Maximum atomic spin moments of crystals of four elements

This page collects 12 crystals of four elements together with their maximum atomic spin moments, which we calculated with SCAN using VASP. Structure relaxation was done separately with PBEsol before the calculations shown here. The mean atomic mass is included for reference and is fixed by the formula, not by any calculation.

```json
[
  {"crystal": "MnAgPtPb", "structure": "F-43m", "max. spin moment of an atom (μB)": 4.196, "mean atomic mass (u)": 141},
  {"crystal": "MnFe2Ni2Pt3", "structure": "Pmm2", "max. spin moment of an atom (μB)": 3.855, "mean atomic mass (u)": 109},
  {"crystal": "ScFeSb2O6", "structure": "R3m", "max. spin moment of an atom (μB)": 4.113, "mean atomic mass (u)": 44},
  {"crystal": "MgCoAsCl", "structure": "P3m1", "max. spin moment of an atom (μB)": 1.833, "mean atomic mass (u)": 48},
  {"crystal": "K2MnAgF6", "structure": "Fm-3m", "max. spin moment of an atom (μB)": 3.889, "mean atomic mass (u)": 35},
  {"crystal": "La2AlRuO6", "structure": "Fm-3m", "max. spin moment of an atom (μB)": 0.727, "mean atomic mass (u)": 50},
  {"crystal": "CoNiRhRu", "structure": "Pm", "max. spin moment of an atom (μB)": 2.087, "mean atomic mass (u)": 80},
  {"crystal": "Hf2TiVO8", "structure": "P2", "max. spin moment of an atom (μB)": 0.963, "mean atomic mass (u)": 49},
  {"crystal": "VNi2Pd3Si3", "structure": "Amm2", "max. spin moment of an atom (μB)": 1.806, "mean atomic mass (u)": 64},
  {"crystal": "ZnCoSO", "structure": "P3m1", "max. spin moment of an atom (μB)": 2.618, "mean atomic mass (u)": 43},
  {"crystal": "FeCoNiPt", "structure": "Pm", "max. spin moment of an atom (μB)": 3.222, "mean atomic mass (u)": 92},
  {"crystal": "Mn2ReSnC", "structure": "P4/mmm", "max. spin moment of an atom (μB)": 2.820, "mean atomic mass (u)": 85}
]
```

MnAgPtPb shows the largest maximum atomic spin moment in this set, 4.196 μB, and La2AlRuO6 the smallest, 0.727 μB. No clear trend links the maximum atomic spin moment to the mean atomic mass in the data shown here. If we separate out the 4 crystals that contain manganese, their mean maximum atomic spin moment is 3.690 μB, against 2.171 μB for the remainder of the table.